### Band gaps across a set of crystals of four elements

We calculated the band gaps of 6 crystals of four elements with BLYP, running the calculations in SIESTA. The table gathers the results. Before these calculations, the crystal structures had been relaxed with a different method, HSE06. The mean atomic mass was not calculated in the usual sense. You can get it from the formula alone.

| crystal | band gap (eV) | mean atomic mass (u) |
|---|---|---|
| Cu2GeSe2S (Cmc2_1) | 0.2 | 64.95 |
| CuAg5As2S8 (C2) | 0.5 | 63.08 |
| Zn4PC4N7 (P1) | 2.7 | 27.41 |
| Zn2P3C2N (Cc) | 1.1 | 32.71 |
| ZnPCN (Fdd2) | 1.7 | 30.59 |
| Ba2LaRuO6 (P-1) | 0.1 | 61.06 |

A crystal with a higher mean atomic mass will, more often than not, have a smaller band gap. The trend breaks for Cu2GeSe2S and Ba2LaRuO6: Cu2GeSe2S has a higher mean atomic mass (64.95 u, against 61.06 u for Ba2LaRuO6), but the band gap of Cu2GeSe2S is larger, at 0.2 eV against 0.1 eV.